Crystals that contain iodine compared by elastic constant C44, volume per atom, longitudinal speed of sound and transverse speed of sound

The elastic constant C44, volume per atom, longitudinal speed of sound and transverse speed of sound of 10 crystals that contain iodine were calculated with VASP 6.6.1 at the PBEsol level and are collected in the table.

```
crystal,C44 (GPa),volume per atom (Å³),longitudinal speed of sound (km/s),transverse speed of sound (km/s)
AgAuI2 (R3m),6,32.869,2.6,0.987
Ag2HgI4 (P-42m),10,36.167,2.0,1.007
Cs2PtI6 (Fm-3m),8,39.899,1.8,1.033
Cs2TeI6 (Fm-3m),8,43.456,2.0,1.107
InAgI2 (I4/mcm),9,31.284,2.4,1.187
CsI (CsCl type),7,45.950,2.2,1.295
K3Mo2IO7 (P6_3/mmc),5,19.434,3.2,1.526
BaLi4Se2I2 (P4/mmm),5,29.040,3.1,1.617
SrIF (P4/nmm),14,26.133,2.8,1.700
BaIF (P4/nmm),22,28.171,3.2,1.745
```

The volume per atom ranges from 19.434 Å³ for K3Mo2IO7 to 45.950 Å³ for CsI. The longitudinal speed of sound generally runs against the volume per atom: where one is larger, the other is usually lower. The tendency does not hold for CsI against Cs2PtI6: the volume per atom is larger for CsI (45.950 Å³ against 39.899 Å³), whereas its longitudinal speed of sound is higher (2.2 km/s against 1.8 km/s). Splitting the table, the 3 crystals that contain caesium give a mean volume per atom of 43.102 Å³, the remainder 29.014 Å³.